**Results for point defects in crystals that contain fluorine: change in volume per atom, distance to the site's neighbours and density of states near the Fermi level**

The following table gives the change in volume per atom, distance to the site's neighbours and density of states near the Fermi level of 9 point defects in crystals that contain fluorine. Every value in it was calculated with PBEsol in Quantum ESPRESSO.

```json
[
  {"crystal": "NbSF2", "crystal structure": "P4/mmm", "defect": "25% Ta", "change in volume (%)": -0.087, "mean distance to neighbours (Å)": 1.9952, "DOS within 0.4 eV of the Fermi level (states/eV per atom)": 0.46},
  {"crystal": "CuSnPF", "crystal structure": "P4/mmm", "defect": "25% Ag", "change in volume (%)": 1.629, "mean distance to neighbours (Å)": 2.3666, "DOS within 0.4 eV of the Fermi level (states/eV per atom)": 0.16},
  {"crystal": "KNb4O5F", "crystal structure": "P4/mmm", "defect": "C-doped, cell of 33 atoms", "change in volume (%)": 0.340, "mean distance to neighbours (Å)": 2.0520, "DOS within 0.4 eV of the Fermi level (states/eV per atom)": 0.33},
  {"crystal": "Ti2Pb2P3F3", "crystal structure": "Pmmm", "defect": "C-doped, cell of 30 atoms", "change in volume (%)": -1.985, "mean distance to neighbours (Å)": 1.9738, "DOS within 0.4 eV of the Fermi level (states/eV per atom)": 0.41},
  {"crystal": "Ag2F", "crystal structure": "CdI2 type", "defect": "11.1% C", "change in volume (%)": -0.165, "mean distance to neighbours (Å)": 2.2703, "DOS within 0.4 eV of the Fermi level (states/eV per atom)": 0.24},
  {"crystal": "RbWN2F", "crystal structure": "P4/mmm", "defect": "25% C", "change in volume (%)": 2.498, "mean distance to neighbours (Å)": 2.0786, "DOS within 0.4 eV of the Fermi level (states/eV per atom)": 0.31},
  {"crystal": "KCuF3", "crystal structure": "cubic perovskite", "defect": "25% Au", "change in volume (%)": 8.288, "mean distance to neighbours (Å)": 2.1875, "DOS within 0.4 eV of the Fermi level (states/eV per atom)": 0.30},
  {"crystal": "RbAgF3", "crystal structure": "I4/mcm", "defect": "4.17% O", "change in volume (%)": -0.531, "mean distance to neighbours (Å)": 2.0086, "DOS within 0.4 eV of the Fermi level (states/eV per atom)": 0.35},
  {"crystal": "CsAgF3", "crystal structure": "I4/mcm", "defect": "8.33% O", "change in volume (%)": 0.310, "mean distance to neighbours (Å)": 2.0178, "DOS within 0.4 eV of the Fermi level (states/eV per atom)": 0.44}
]
```

Where the density of states near the Fermi level is higher, the distance to the site's neighbours is mostly smaller. I would point to NbSF2 with 25% Ta and C-doped Ti2Pb2P3F3 as a case that goes against this. Although NbSF2 with 25% Ta has the higher density of states near the Fermi level (0.46 states/eV per atom, compared with 0.41 states/eV per atom), its distance to the site's neighbours (1.9952 Å) is larger than that of C-doped Ti2Pb2P3F3 (1.9738 Å).